The table below lists 12 point defects in crystals that contain oxygen with their maximum atomic spin moment and gap between filled and empty levels. All of these values come from r2SCAN calculations run in the unnamed plane-wave code. Before any of this, the structures had already been relaxed with PBEsol.

| crystal | crystal structure | defect | max. spin moment of an atom (μB) | gap between filled and empty levels (eV) |
|---|---|---|---|---|
| LiAl10CuO16 | P2/m | Al vacancy (site 2 of 5), cell of 27 atoms | 1.0 | 0.00 |
| HfTi3O8 | Cm | 6.25% N | 0.6 | 1.14 |
| MgTiGeO5 | Amm2 | Ag-doped, cell of 48 atoms | 0.5 | 0.79 |
| ZnO | wurtzite | 6.25% N | 0.3 | 0.00 |
| ZnIn2O4 | spinel | Zn-on-In antisite, cell of 28 atoms | 0.1 | 0.00 |
| ZrTiO4 | P2/c | Zr vacancy, cell of 35 atoms | 0.6 | 0.89 |
| BaMnO3 | cubic perovskite | O interstitial, cell of 41 atoms | 2.4 | 0.49 |
| ScFeBi2O6 | R3 | Fe-on-Bi antisite (site 2 of 2), cell of 30 atoms | 3.9 | 1.41 |
| Sr2TiGeO6 | Fm-3m | N-doped, cell of 40 atoms | 0.5 | 0.00 |
| Ti2FeCuO6 | R3 | Ti vacancy (site 1 of 2), cell of 39 atoms | 3.9 | 0.00 |
| HfTiO4 | P2_1/m | N-doped, cell of 48 atoms | 0.5 | 1.43 |
| SrTiO3 | P4/mmm | 25% V, +1.5% biaxial strain in the (001) plane | 0.7 | 0.11 |

In this table there is no clear connection between the gap between filled and empty levels and the maximum atomic spin moment.